### Density of states near the Fermi level and work function in films that contain germanium, calculated values

The density of states near the Fermi level and work function shown for these 7 films that contain germanium come from PBEsol calculations run in GPAW with local orbitals. The geometries used here had been relaxed with r2SCAN.

| crystal | crystal structure | film | DOS within 0.2 eV of the Fermi level (states/eV per atom) | work function (eV) |
|---|---|---|---|---|
| TiPtGe2(010) | Pmc2_1 | 12.9 Å | 0.7 | 4.93 |
| WGe2(100) | I4/mmm | 6.6 Å | 0.8 | 4.87 |
| Si2GeSnC2(11-20) | P3m1 | 7.0 Å | 0.4 | 4.71 |
| TiGe2(010) | Fddd | 6.4 Å | 0.5 | 4.65 |
| WMoSi3Ge(010) | Amm2 | 4.6 Å | 0.6 | 4.53 |
| W2MoSi4Ge2(010) | C2/m | 9.1 Å | 0.5 | 4.49 |
| MoSiGe(010) | Fdd2 | 4.4 Å | 0.8 | 4.47 |

No clear link between the work function and the density of states near the Fermi level appears in these data. For the 3 crystals that contain molybdenum, the mean work function comes to 4.50 eV. For the others it comes to 4.79 eV.